Films that contain aluminium, calculated mean nearest-neighbour distance and work function

Listed below are 10 films that contain aluminium with their mean nearest-neighbour distance and work function, as computed with LDA in the unnamed code.

| crystal | crystal structure | film | mean nearest-neighbour distance (Å) | work function (eV) |
|---|---|---|---|---|
| TiAlO3(11-20) | R3c | 4.9 Å | 1.8278 | 3.853 |
| Al7Ga(11-20) | R-3m | 4.1 Å | 2.8116 | 4.365 |
| Al3Ru2(001) | I4/mmm | 21.4 Å | 2.5041 | 3.434 |
| Ti2Al3(111) | – | 12 Å, Ti at the surface | 2.7459 | 4.599 |
| Al2CoNi(110) | P4/mmm | 9.9 Å | 2.3920 | 5.022 |
| HfAl3(100) | I4/mmm | 3.9 Å | 2.6751 | 4.217 |
| Ti4Al(10-10) | – | 13 Å, Al at the surface | 2.6465 | 4.752 |
| Al5Ag(001) | P2/m | 6.9 Å | 2.8096 | 4.223 |
| Al3Sb2(111) | – | 12 Å, Sb at the surface | 2.8508 | 4.282 |
| Al6CuIrMo(100) | I4mm | 4.0 Å | 2.4280 | 4.413 |

The largest and smallest values of the work function are those of Al2CoNi(110) (5.022 eV) and Al3Ru2(001) (3.434 eV). The values show no systematic dependence of the mean nearest-neighbour distance on the work function.